For 16 crystals of three elements, we calculated the densities of states near the Fermi level with PBE, using CP2K. The results are collected in the table. Before these calculations, the structures had been relaxed with another method, PBEsol. The mean atomic mass follows from the formula of each crystal, so it is not a calculated result.

| crystal | structure | DOS within 0.2 eV of the Fermi level (states/eV per atom) | mean atomic mass (u) |
|---|---|---|---|
| Pt6Si2Ge | P31m | 0.178 | 144 |
| NiIr2Ru | P3m1 | 1.175 | 136 |
| LaIrP | I4_1md | 0.599 | 121 |
| Zn4PdPt3 | Pmm2 | 0.236 | 119 |
| TaNb3Mo2 | P-3m1 | 0.811 | 109 |
| GaPd5As | P4/mmm | 0.123 | 97 |
| TaSiGe | P3_212 | 0.351 | 94 |
| Cu6RhIr | P-6m2 | 0.897 | 85 |
| ZrV2Co2 | I4/mmm | 0.778 | 62 |
| NbAl6W | P4/mmm | 0.403 | 55 |
| V6SiGe | Pm-3 | 1.405 | 51 |
| InBP2 | R3m | 0.077 | 47 |
| CaCdO2 | P4/mmm | 0.086 | 46 |
| SrNbO3 | Cmcm | 0.328 | 46 |
| CaAgO2 | Cmme | 0.192 | 45 |
| Ti2FeS4 | C2/m | 0.549 | 40 |

The highest density of states near the Fermi level in the table belongs to V6SiGe and the lowest density of states near the Fermi level to InBP2. In this table, the density of states near the Fermi level and the mean atomic mass show no clear relation. Averaged over the 3 crystals that contain iridium, the density of states near the Fermi level comes to 0.890 states/eV per atom. The other crystals average 0.424 states/eV per atom.